# Table of defect formation energy and maximum gap near the Fermi level for silicon vacancies

I calculated defect formation energy and maximum gap near the Fermi level for 11 silicon vacancies with PBEsol, using Quantum ESPRESSO. The results are collected in the table below.

```
crystal     crystal structure                                      defect  defect formation energy (eV)  max. gap near the Fermi level (eV)
Al2SiO5                   P-1  Si vacancy (site 1 of 2), cell of 31 atoms                          15.2                               4.396
Si3GeO8                    C2  Si vacancy (site 2 of 2), cell of 47 atoms                          16.3                               3.118
Si2GeN4                P2_1/m  Si vacancy (site 1 of 2), cell of 27 atoms                          11.9                               2.860
Si2GeO6                    C2                Si vacancy, cell of 35 atoms                          15.8                               2.846
ZnSiN2                   R-3m                Si vacancy, cell of 27 atoms                           7.6                               2.802
Si3Ge3N8                  P-6                Si vacancy, cell of 41 atoms                          11.9                               2.471
Zn2SiO4                 I-42d                Si vacancy, cell of 27 atoms                          14.7                               1.988
Si2Ge3SnN8               Imm2                Si vacancy, cell of 27 atoms                           8.8                               1.896
Si3SnC4                 P-43m                Si vacancy, cell of 31 atoms                           7.6                               1.241
SiPb2Se4               P2_1/c                Si vacancy, cell of 27 atoms                           2.9                               0.859
SiC                       R3m  Si vacancy (site 5 of 5), cell of 39 atoms                           6.7                               0.430
```

Crystals with a higher defect formation energy mostly have a larger maximum gap near the Fermi level as well. An exception is the Si vacancy in Zn2SiO4: its defect formation energy (14.7 eV) is higher than that of the Si vacancy in ZnSiN2 (7.6 eV), yet its maximum gap near the Fermi level (1.988 eV) is smaller than that of the Si vacancy in ZnSiN2 (2.802 eV). All defects are taken as neutral. Their energies refer to atoms exchanged with the pure elements.